## Table of estimated Vickers hardness, maximum zone-centre phonon frequency without LO shift and minimum optical phonon frequency for crystals that contain silicon

This data set lists the estimated Vickers hardness, maximum zone-centre phonon frequency without LO shift and minimum optical phonon frequency of 9 crystals that contain silicon. All values were calculated with PET-MAD-S 1.6+D3(BJ) in UPET 0.3.1.

```json
[
  {"crystal": "Si3Ge3N8", "structure": "R-3m", "estimated Vickers hardness (GPa)": 32.1, "max. phonon at Γ, no LO shift (cm⁻¹)": 945.51, "min. optical phonon at Γ (cm⁻¹)": 231.26},
  {"crystal": "Si2SnN4", "structure": "Imma", "estimated Vickers hardness (GPa)": 30.1, "max. phonon at Γ, no LO shift (cm⁻¹)": 899.89, "min. optical phonon at Γ (cm⁻¹)": 132.72},
  {"crystal": "SiGe5N8", "structure": "F-43m", "estimated Vickers hardness (GPa)": 28.6, "max. phonon at Γ, no LO shift (cm⁻¹)": 893.80, "min. optical phonon at Γ (cm⁻¹)": 155.03},
  {"crystal": "SiGe5N8", "structure": "R-3m", "estimated Vickers hardness (GPa)": 28.0, "max. phonon at Γ, no LO shift (cm⁻¹)": 885.79, "min. optical phonon at Γ (cm⁻¹)": 158.00},
  {"crystal": "Si3Ge3N8", "structure": "R3", "estimated Vickers hardness (GPa)": 20.1, "max. phonon at Γ, no LO shift (cm⁻¹)": 927.35, "min. optical phonon at Γ (cm⁻¹)": 176.42},
  {"crystal": "Si3Ge3N8", "structure": "C2", "estimated Vickers hardness (GPa)": 20.1, "max. phonon at Γ, no LO shift (cm⁻¹)": 938.67, "min. optical phonon at Γ (cm⁻¹)": 182.87},
  {"crystal": "Si4GeSnN8", "structure": "Pm", "estimated Vickers hardness (GPa)": 13.7, "max. phonon at Γ, no LO shift (cm⁻¹)": 1079.91, "min. optical phonon at Γ (cm⁻¹)": 91.94},
  {"crystal": "Si3Sn3N8", "structure": "P-6", "estimated Vickers hardness (GPa)": 10.2, "max. phonon at Γ, no LO shift (cm⁻¹)": 971.90, "min. optical phonon at Γ (cm⁻¹)": -138.18},
  {"crystal": "Si2Ge2SnC", "structure": "P3m1", "estimated Vickers hardness (GPa)": 8.3, "max. phonon at Γ, no LO shift (cm⁻¹)": 749.24, "min. optical phonon at Γ (cm⁻¹)": 70.36}
]
```

In most cases, the entries with a higher estimated Vickers hardness are also those with a higher minimum optical phonon frequency. The trend does not hold for Si2SnN4 and Si3Ge3N8 (C2). Although Si2SnN4 has the higher estimated Vickers hardness of the two (30.1 GPa versus 20.1 GPa), its minimum optical phonon frequency of 132.72 cm⁻¹ is lower than that of Si3Ge3N8 (C2) (182.87 cm⁻¹). The values of estimated Vickers hardness span from 8.3 GPa (Si2Ge2SnC) up to 32.1 GPa (Si3Ge3N8 (R-3m)). Splitting the table, the 4 crystals that contain tin average 15.6 GPa in estimated Vickers hardness, and the remainder 25.8 GPa.

In the phonon frequency table, a negative entry stands for an imaginary frequency. Such a frequency means that the structure is unstable in the form given.